## Worked example: maximum atomic spin moment and density of states near the Fermi level of point defects in crystals that contain vanadium

In this example, 7 point defects in crystals that contain vanadium are compared. Their maximum atomic spin moment and density of states near the Fermi level were calculated with r2SCAN+rVV10, using VASP.

```json
[
  {"crystal": "VS2", "crystal structure": "P6_3mc", "defect": "Bi-doped, cell of 24 atoms", "max. spin moment of an atom (μB)": 1.3, "DOS within 0.4 eV of the Fermi level (states/eV per atom)": 0.481},
  {"crystal": "VPtS4", "crystal structure": "P-3m1", "defect": "Fe-doped, cell of 24 atoms", "max. spin moment of an atom (μB)": 1.9, "DOS within 0.4 eV of the Fermi level (states/eV per atom)": 0.468},
  {"crystal": "VPt3S8", "crystal structure": "P-3m1", "defect": "Ta-doped, cell of 36 atoms", "max. spin moment of an atom (μB)": 1.4, "DOS within 0.4 eV of the Fermi level (states/eV per atom)": 0.380},
  {"crystal": "VReMo2Te8", "crystal structure": "Pmm2", "defect": "12.5% Br", "max. spin moment of an atom (μB)": 1.2, "DOS within 0.4 eV of the Fermi level (states/eV per atom)": 0.349},
  {"crystal": "V2Mo2Te7Se", "crystal structure": "P3m1", "defect": "Te vacancy (site 6 of 7), cell of 35 atoms", "max. spin moment of an atom (μB)": 1.9, "DOS within 0.4 eV of the Fermi level (states/eV per atom)": 0.244},
  {"crystal": "VCrP2Se8", "crystal structure": "C2", "defect": "Cr-on-P antisite, cell of 36 atoms", "max. spin moment of an atom (μB)": 3.1, "DOS within 0.4 eV of the Fermi level (states/eV per atom)": 0.205},
  {"crystal": "VWO4", "crystal structure": "P-6m2", "defect": "F-doped, cell of 24 atoms", "max. spin moment of an atom (μB)": 0.8, "DOS within 0.4 eV of the Fermi level (states/eV per atom)": 0.181}
]
```

For Bi-doped VS2, the density of states near the Fermi level is highest in the table, at 0.481 states/eV per atom. For F-doped VWO4, it is lowest, at 0.181 states/eV per atom. From these values, no clear connection between maximum atomic spin moment and density of states near the Fermi level can be drawn. If only the 3 crystals that contain sulfur are considered, a mean density of states near the Fermi level of 0.443 states/eV per atom is obtained, compared with 0.245 states/eV per atom for the remaining crystals.